**Results for crystals that contain bromine: minimum optical phonon frequency and maximum atomic spin moment**

This table gives the minimum optical phonon frequency and maximum atomic spin moment of 11 crystals that contain bromine. The values are results of calculations with PBEsol in the unnamed code.

<table>
<tr><th>crystal</th><th>min. optical phonon at Γ (cm⁻¹)</th><th>max. spin moment of an atom (μB)</th></tr>
<tr><td>Na3CrBr6 (P-31c)</td><td>20.0</td><td>2.77</td></tr>
<tr><td>CsVBr3 (P6_3/mmc)</td><td>31.2</td><td>2.47</td></tr>
<tr><td>TiBr2 (fluorite)</td><td>153.8</td><td>1.62</td></tr>
<tr><td>Cs2OsBr6 (Fm-3m)</td><td>43.2</td><td>1.16</td></tr>
<tr><td>Rb2OsBr6 (Fm-3m)</td><td>26.2</td><td>1.16</td></tr>
<tr><td>Na2OsBr6 (Fm-3m)</td><td>−58.9</td><td>1.14</td></tr>
<tr><td>Tl2OsBr6 (Fm-3m)</td><td>−28.1</td><td>1.11</td></tr>
<tr><td>PaBr4 (I4_1/amd)</td><td>11.3</td><td>0.92</td></tr>
<tr><td>CsCuBrCl2 (Cmcm)</td><td>−56.1</td><td>0.50</td></tr>
<tr><td>RbKCuBr4 (I-4m2)</td><td>−39.3</td><td>0.42</td></tr>
<tr><td>CsRbCuBr4 (I-4m2)</td><td>−39.5</td><td>0.41</td></tr>
</table>

On the whole, the minimum optical phonon frequency is higher where the maximum atomic spin moment is larger. This is a tendency, not a law. Na3CrBr6 is an exception. Its maximum atomic spin moment is larger than that of Cs2OsBr6 (2.77 μB against 1.16 μB). Yet its minimum optical phonon frequency, 20.0 cm⁻¹, is lower than that of Cs2OsBr6, 43.2 cm⁻¹. The same holds for Na2OsBr6 and RbKCuBr4. The maximum atomic spin moment of Na2OsBr6 is 1.14 μB, and that of RbKCuBr4 is 0.42 μB. Thus Na2OsBr6 has the larger maximum atomic spin moment. Its minimum optical phonon frequency of −58.9 cm⁻¹ is nevertheless lower than the −39.3 cm⁻¹ of RbKCuBr4. Among these crystals, the minimum optical phonon frequency of TiBr2 is highest, namely 153.8 cm⁻¹. That of Na2OsBr6 is lowest, namely −58.9 cm⁻¹. On average, the minimum optical phonon frequency is −45.0 cm⁻¹ for the 3 crystals that contain copper, and 24.8 cm⁻¹ for the rest.

By convention, imaginary phonon frequencies appear in the table with a negative sign. Such a frequency means that this form of the structure is not stable.